## Crystals that contain aluminium: band gaps

The calculations used rSCAN as implemented in VASP 6.6.1. They were carried out for 10 crystals that contain aluminium. The table gives the resulting band gaps. The crystal structures had been relaxed with PBE before these calculations. Unlike the other columns, the mean atomic mass is fixed by the formula.

| crystal | band gap (eV) | mean atomic mass (u) |
|---|---|---|
| TiTa2NbAl12 (Pmmm) | 0.000 | 51.7 |
| NbAlO4 (P-4m2) | 2.537 | 30.6 |
| AlSb2As3 (P3m1) | 0.000 | 82.5 |
| Nb3Mn3Al2 (R3m) | 0.000 | 62.2 |
| GaAlAs2 (P3m1) | 1.078 | 61.6 |
| Y2Al2SiGe (C2/m) | 0.000 | 55.4 |
| PrAlSn (I4_1md) | 0.000 | 95.5 |
| La2AlFeO6 (R-3) | 1.504 | 45.7 |
| Al2In2SbAs2P (Pmm2) | 0.789 | 73.3 |
| Al2Ga2SiO8 (C2/m) | 3.785 | 26.9 |

The mean atomic mass and the band gap tend to move in opposite directions. This holds for most entries. Al2In2SbAs2P does not fit this pattern when set beside TiTa2NbAl12. Its mean atomic mass is higher, 73.3 u against 51.7 u. Its band gap is larger, 0.789 eV against 0.000 eV. The 3 crystals that contain oxygen have a mean band gap of 2.609 eV. The others have a mean of 0.267 eV.